### Calculated mean nearest-neighbour distance, density and density of states near the Fermi level of crystals of space group I4/mmm

Using VASP at the PBE level, the mean nearest-neighbour distance, density and density of states near the Fermi level were computed for 7 crystals of space group I4/mmm, and the table below reports them. No calculation is needed for the mean atomic mass, since it follows from the formula alone.

```
crystal   mean nearest-neighbour distance (Å)  density (g/cm³)  DOS within 0.2 eV of the Fermi level (states/eV per atom)  mean atomic mass (u)
In2Ni                                    2.76              8.1                                                       0.56                    96
SrSnBi2                                  3.49              8.1                                                       0.61                   156
PrNi2Sb2                                 2.69              8.1                                                       1.90                   100
GdCo2Si2                                 2.43              7.4                                                       0.62                    66
LaFe2Si2                                 2.47              6.2                                                       0.69                    61
CaFe2As2                                 2.48              6.1                                                       0.50                    60
V2S5                                     2.20              2.1                                                       0.67                    37
```

For most pairs of crystals in the table, the one whose mean atomic mass is higher also has the higher density.